**Crystals that contain oxygen: band gaps**

Using FLEUR MaX-R8.1 with WC, we obtained the band gaps of 13 crystals that contain oxygen, listed in the table below. All crystals entered the calculations in structures previously relaxed with PBE. The mean atomic mass is not a result of the calculations. It follows directly from the formula. Whether each of these crystals can actually be made is not settled by such calculations, and some are known only on paper.

| crystal | structure | band gap (eV) | mean atomic mass (u) |
|---|---|---|---|
| SrNbO3 | cubic perovskite | 0.00 | 46 |
| YInO3 | R32 | 2.43 | 50 |
| Sr2MnO4 | I4/mmm | 0.00 | 42 |
| ZnCdO2 | P-4m2 | 0.00 | 52 |
| TiGeO4 | Pmmm | 1.25 | 31 |
| HfO2 | P2_1/c | 3.94 | 70 |
| Sr2CdReO6 | Fm-3m | 0.00 | 57 |
| SiGeSn2O8 | Cmm2 | 1.09 | 39 |
| ZrO2 | Pca2_1 | 3.78 | 41 |
| BaCaTi2O6 | P4/mmm | 1.78 | 37 |
| Sr3Ru2O7 | I4/mmm | 0.00 | 48 |
| SiGeSn2O8 | Immm | 1.06 | 39 |
| Sr2HfPbO6 | P4/m | 1.27 | 66 |

Knowing the band gap of a crystal here says little about its mean atomic mass. Crystals that contain strontium (5 in the table) reach a mean band gap of 0.25 eV, compared with 1.92 eV for the rest. TiGeO4 and Sr2HfPbO6 nearly match in band gap (1.25 eV and 1.27 eV). In mean atomic mass they are clearly apart, with 31 u for TiGeO4 and 66 u for Sr2HfPbO6.